### Density and volume per atom for crystals that contain aluminium

The table below lists the density and volume per atom of 14 crystals that contain aluminium, calculated at the PBEsol+D3 level with GPAW.

| crystal | structure | density (g/cm³) | volume per atom (Å³) |
|---|---|---|---|
| Al2Pt | antifluorite | 8.26 | 16.7 |
| Ti3Al | P-6m2 | 4.43 | 16.0 |
| Ti3Al | Fm-3m | 4.54 | 15.6 |
| TiAl3 | Pmm2 | 3.46 | 15.5 |
| Al2Cu | I4/mmm | 4.25 | 15.3 |
| TiAl3 | Cu3Au type | 3.56 | 15.0 |
| Al3Cu2 | P-3m1 | 4.88 | 14.2 |
| AlPt | CsCl type | 13.17 | 14.0 |
| AlIr | CsCl type | 13.95 | 13.1 |
| AlRu | CsCl type | 8.23 | 12.9 |
| AlCu3 | Fm-3m | 7.79 | 11.6 |
| AlNi | P4/mmm | 6.17 | 11.5 |
| KAlO3 | cubic perovskite | 3.45 | 11.0 |
| AlCo3 | Cu3Au type | 7.90 | 10.7 |

No clear trend links volume per atom with density across these crystals. Density is obtained by dividing the mean atomic mass by the volume per atom. If these are in u and Å³, a factor of 1.6605 converts the result to g/cm³. Al3Cu2 and AlPt are almost level on volume per atom, at 14.2 Å³ and 14.0 Å³, yet the density is 4.88 g/cm³ for the one and 13.17 g/cm³ for the other.